### Computed minimum direct gaps of crystals that contain potassium

Here we have 11 crystals that contain potassium. Their minimum direct gaps were computed with PBE0@PBE, using GPAW. Before these calculations, the crystal structures were relaxed with a different method, r2SCAN. The formula alone gives the mean atomic mass, so that column does not depend on the calculations.

```json
[
  {"crystal": "K4CdSb2", "structure": "R-3m", "minimum direct gap (eV)": 2.0, "mean atomic mass (u)": 73.2},
  {"crystal": "K2PdBr4", "structure": "P4/mmm", "minimum direct gap (eV)": 3.3, "mean atomic mass (u)": 72.0},
  {"crystal": "K2Te", "structure": "antifluorite", "minimum direct gap (eV)": 3.6, "mean atomic mass (u)": 68.6},
  {"crystal": "CsK2P", "structure": "Heusler", "minimum direct gap (eV)": 2.5, "mean atomic mass (u)": 60.5},
  {"crystal": "K4CdAs2", "structure": "R-3m", "minimum direct gap (eV)": 1.9, "mean atomic mass (u)": 59.8},
  {"crystal": "KInS2", "structure": "R-3m", "minimum direct gap (eV)": 3.7, "mean atomic mass (u)": 54.5},
  {"crystal": "KLaSn2O6", "structure": "Fm-3m", "minimum direct gap (eV)": 4.0, "mean atomic mass (u)": 51.1},
  {"crystal": "K2TaSbO6", "structure": "P4/mmm", "minimum direct gap (eV)": 3.8, "mean atomic mass (u)": 47.7},
  {"crystal": "K2PdCl4", "structure": "P4/mmm", "minimum direct gap (eV)": 3.9, "mean atomic mass (u)": 46.6},
  {"crystal": "K2TaNbO6", "structure": "Amm2", "minimum direct gap (eV)": 4.8, "mean atomic mass (u)": 44.8},
  {"crystal": "KF", "structure": "rock salt", "minimum direct gap (eV)": 9.2, "mean atomic mass (u)": 29.0}
]
```

For the minimum direct gap, the extremes are KF (9.2 eV) and K4CdAs2 (1.9 eV). The minimum direct gap and the mean atomic mass tend to move in opposite directions: where the minimum direct gap is larger, the mean atomic mass is mostly lower. Look at K2PdBr4 and K4CdAs2 to see that the rule is not strict: K2PdBr4 has a larger minimum direct gap (3.3 eV against 1.9 eV), but a higher mean atomic mass (72.0 u against 59.8 u).